Below, change in volume per atom, substitution energy and distance to the site's neighbours for 13 point defects in crystals that contain selenium. All of it was calculated in the unnamed plane-wave code at the PBE level.

<table>
<tr><th>crystal</th><th>crystal structure</th><th>defect</th><th>change in volume (%)</th><th>substitution energy (eV)</th><th>mean distance to neighbours (Å)</th></tr>
<tr><td>Na3SbSeS3</td><td>R3m</td><td>Ti-doped, cell of 32 atoms</td><td>−2.10</td><td>−2.154</td><td>2.310</td></tr>
<tr><td>Sn4TeSe2S5</td><td>Cm</td><td>As-doped, cell of 24 atoms</td><td>−1.26</td><td>1.341</td><td>2.760</td></tr>
<tr><td>Cu3SbSe4</td><td>I-42m</td><td>S-doped, cell of 32 atoms</td><td>−0.96</td><td>−0.085</td><td>2.353</td></tr>
<tr><td>Ga4FeAgSe8</td><td>C2</td><td>As-doped, cell of 28 atoms</td><td>−0.71</td><td>0.967</td><td>2.464</td></tr>
<tr><td>Cd5Hg2Te6Se</td><td>Imm2</td><td>Sb-doped, cell of 28 atoms</td><td>−0.23</td><td>1.394</td><td>2.789</td></tr>
<tr><td>Cd2Hg2SeS3</td><td>R3m</td><td>In-doped, cell of 32 atoms</td><td>0.78</td><td>−0.623</td><td>2.583</td></tr>
<tr><td>ScSe</td><td>I4/mmm</td><td>I-doped, −1.6% biaxial strain in the (001) plane, cell of 32 atoms</td><td>0.97</td><td>2.650</td><td>2.942</td></tr>
<tr><td>MgZnSe2</td><td>R3m</td><td>Ga-doped, cell of 28 atoms</td><td>1.69</td><td>1.126</td><td>2.619</td></tr>
<tr><td>Cu2GeSe3</td><td>Imm2</td><td>Sb-doped, cell of 30 atoms</td><td>1.75</td><td>0.624</td><td>2.730</td></tr>
<tr><td>Si3Se2O4</td><td>C2</td><td>Sb-doped, cell of 27 atoms</td><td>2.44</td><td>2.745</td><td>1.987</td></tr>
<tr><td>Rb5CuSe3</td><td>P-62m</td><td>Sb-doped, cell of 27 atoms</td><td>2.63</td><td>2.215</td><td>2.529</td></tr>
<tr><td>ZrSeF2</td><td>P4/mmm</td><td>Sb-doped, cell of 32 atoms</td><td>2.74</td><td>5.791</td><td>2.266</td></tr>
<tr><td>GaCuSeS</td><td>Cc</td><td>I-doped, +0.75% biaxial strain in the (001) plane, cell of 32 atoms</td><td>3.35</td><td>1.883</td><td>2.768</td></tr>
</table>

In this table, distance to the site's neighbours and substitution energy show no clear relation. I-doped ScSe has the largest distance to the site's neighbours in the table, 2.942 Å, while Sb-doped Si3Se2O4 has the smallest, 1.987 Å.

All defects here are neutral. Their energies are for atoms exchanged with the pure elements.